Using the unnamed code with r2SCAN, we obtained the Young's modulus and effective electron mass of 7 crystals that contain nitrogen, listed below.

```
crystal           Young's modulus (GPa)  electron mass (mₑ)
Sc2AlN3 (I4/mmm)                  406.0               0.261
Sc2InN3 (I4/mmm)                  335.5               0.339
SiGe2Sn3N8 (Cm)                   325.5               0.170
Ge3Sn3N8 (Imm2)                   311.8               0.142
Si2GeSn3N8 (Cm)                   307.5               0.250
Si3Sn3N8 (Imm2)                   304.5               0.262
Zn2GaPN4 (I-4)                    278.9               0.295
```

We find no clear connection between the effective electron mass and the Young's modulus in this set. For Sc2AlN3 and Si3Sn3N8, the effective electron mass is almost the same (0.261 mₑ and 0.262 mₑ), while the Young's modulus differs markedly (406.0 GPa and 304.5 GPa). The calculations say nothing about whether each of these crystals can be made, and a few are so far only on paper.